**Calculated ionisation energy and band gap for films that contain barium**

We calculated the ionisation energy and band gap of 14 films that contain barium with PBEsol, using VASP 6.6.1. The results are listed below.

| crystal | crystal structure | film | ionisation energy (eV) | band gap (eV) |
|---|---|---|---|---|
| BaCa2As2(100) | Cmc2_1 | 6.9 Å | 3.5 | 0.31 |
| Ba3GaN3(0001) | P6_3/m | 14.2 Å | 2.9 | 0.52 |
| Ba2Ag2BiP(11-20) | P-6m2 | 9.4 Å | 3.6 | 0.53 |
| BaAgBi(11-20) | P6_3/mmc | 4.9 Å | 3.7 | 0.78 |
| BaSrTe2(110) | – | 9 Å, Ba at the surface | 3.9 | 1.46 |
| BaSeS3(100) | P2_1/m | 5.4 Å | 5.1 | 1.51 |
| BaScIO2(100) | Cmcm | 12.1 Å | 6.1 | 1.66 |
| Ba2PtH6(110) | Cmce | 10.9 Å | 3.7 | 1.96 |
| BaAl2Te4(100) | I422 | 4.2 Å | 5.3 | 2.06 |
| Ba2SO(11-20) | R-3m | 8.3 Å | 3.8 | 2.28 |
| Ba3Sc2O6(101) | I4/mmm | 12.1 Å | 4.2 | 2.47 |
| BaGeO3(001) | P2_12_12_1 | 19.3 Å | 5.3 | 3.43 |
| BaCaH2Cl2(100) | – | 9 Å, Ca at the surface | 5.9 | 3.76 |
| BaCl2(001) | Pnma | 4.7 Å | 7.8 | 5.72 |

Compared pair by pair, the crystal whose band gap is larger usually has the higher ionisation energy too. The tendency does not hold for Ba3Sc2O6(101) and BaScIO2(100). Although Ba3Sc2O6(101) has a larger band gap (2.47 eV against 1.66 eV), its ionisation energy of 4.2 eV is lower than the 6.1 eV of BaScIO2(100). Likewise, the ionisation energy of Ba2SO(11-20) is lower than that of BaSeS3(100) (3.8 eV against 5.1 eV), even though Ba2SO(11-20) has the larger band gap, 2.28 eV against 1.51 eV. The ionisation energy is highest for BaCl2(001), at 7.8 eV, and lowest for Ba3GaN3(0001), at 2.9 eV.